# Results for bromine-doped crystals: change in volume per atom, substitution energy and distance to the site's neighbours

Calculations with SevenNet-0+D3(BJ) in SevenNet 0.13.0 were carried out for 9 bromine-doped crystals, and the resulting change in volume per atom, substitution energy and distance to the site's neighbours are collected below.

| crystal | crystal structure | defect | change in volume (%) | substitution energy (eV) | mean distance to neighbours (Å) |
|---|---|---|---|---|---|
| HfNb3O6 | R-3 | Br-doped, cell of 40 atoms | 1.402 | 3.242 | 2.70 |
| Cd8Se3S5 | P3m1 | Br-doped, cell of 48 atoms | 0.963 | −0.284 | 2.87 |
| Ga2In2SeS3 | P3m1 | Br-doped, cell of 32 atoms | 0.907 | −0.145 | 2.77 |
| Hf4TeSe6S | Pm | Br-doped, cell of 24 atoms | 0.697 | −0.324 | 2.74 |
| WMoSe2S2 | P3m1 | Br-doped, cell of 24 atoms | 0.662 | 0.490 | 2.61 |
| BiTe | P-3m1 | Br-doped, cell of 36 atoms | 0.291 | −0.742 | 3.13 |
| GaIn3TeSe3 | P3m1 | Br-doped, cell of 32 atoms | 0.282 | −0.405 | 2.84 |
| BaCd2TeC | P3m1 | Br-doped, cell of 30 atoms | −0.112 | −0.885 | 3.33 |
| Ga4TeSeS2 | P3m1 | Br-doped, cell of 32 atoms | −1.046 | −1.187 | 2.60 |

On the whole, the substitution energy is higher where the change in volume per atom is larger, although the tendency is not strict. An exception is seen for Br-doped Cd8Se3S5 and Br-doped WMoSe2S2: Br-doped Cd8Se3S5 has the larger change in volume per atom of the two (0.963 % against 0.662 %), yet its substitution energy is lower (−0.284 eV against 0.490 eV). At the ends of the range of the substitution energy stand Br-doped HfNb3O6 (3.242 eV) and Br-doped Ga4TeSeS2 (−1.187 eV). The 5 crystals that contain tellurium have a mean substitution energy of −0.709 eV, the others one of 0.826 eV.